This table gives lattice parameters a for 6 crystals of space group P-4m2 that contain selenium. Calculations done in SIESTA at the optB88-vdW level. The mean atomic mass column comes from the formula, not from the calculations.

| crystal | mean atomic mass (u) | a (Å) |
|---|---|---|
| CdCoSe2 | 82.3 | 4.359 |
| InCuSe2 | 84.1 | 4.229 |
| ZnCdSe2 | 83.9 | 4.221 |
| ZnCoSe2 | 70.6 | 4.011 |
| Zn2SeS | 60.4 | 3.971 |
| CoCuSe2 | 70.1 | 3.829 |

- The lattice parameter a of CdCoSe2 is the largest here, 4.359 Å. That of CoCuSe2 is the smallest, 3.829 Å.
- Where the mean atomic mass is higher, the lattice parameter a is mostly larger as well.
- Not all pairs follow. For InCuSe2, mean atomic mass is 84.1 u and lattice parameter a is 4.229 Å. For CdCoSe2, mean atomic mass is 82.3 u and lattice parameter a is 4.359 Å. So the higher mean atomic mass comes with the smaller lattice parameter a here.